### Formation energy and density for a set of crystals of space group R-3m

Below are formation energy and density of 9 crystals of space group R-3m. They come from PET-OMat-S calculations run in UPET 0.3.1.

| crystal | formation energy (eV/atom) | density (g/cm³) |
|---|---|---|
| ReMo | 0.20 | 15.2 |
| RuMo | 0.13 | 11.1 |
| ZrHf | 0.06 | 9.8 |
| Bi2Te3 | 0.06 | 7.4 |
| RuRe | 0.06 | 16.5 |
| MnPd | −0.07 | 8.8 |
| K2PbBi3 | −0.29 | 6.8 |
| CdSnSe2 | −0.46 | 6.2 |
| Sc4Te3 | −0.89 | 5.1 |

For the density, Sc4Te3 marks the low end of the table and RuRe the high end. The density and the formation energy tend to rise together. The tendency does not hold for RuRe and RuMo. RuRe has a higher density (16.5 g/cm³ vs. 11.1 g/cm³). Its formation energy is nonetheless lower (0.06 eV/atom vs. 0.13 eV/atom).